Below are 7 sheets that contain molybdenum. For each, the mean nearest-neighbour distance, layer spacing and minimum direct gap were calculated with PBE+D3(BJ), using GPAW 26.7.0.

```
crystal                            form  mean nearest-neighbour distance (Å)  layer spacing (Å)  minimum direct gap (eV)
MoS2                parallel, S over Mo                                2.401               6.02                      1.7
W2MoS6                         2 layers                                2.405               6.05                      1.6
MoSeS              parallel, Se over Mo                                2.446               6.21                      0.9
ZrMoTeO8                       2 layers                                1.809               6.32                      3.2
WMo3Se7S                       2 layers                                2.496               6.34                      1.4
MoSe2     turned 180°, Se over a hollow                                2.527               6.43                      1.5
MoTeSe          turned 180°, Te over Se                                2.595               7.25                      0.8
```

An inverse trend is visible. Crystals with a larger minimum direct gap mostly show a smaller mean nearest-neighbour distance. MoSe2 is an exception. Its minimum direct gap is larger than that of MoSeS (1.5 eV against 0.9 eV). Yet its mean nearest-neighbour distance, 2.527 Å, is larger than that of MoSeS, 2.446 Å.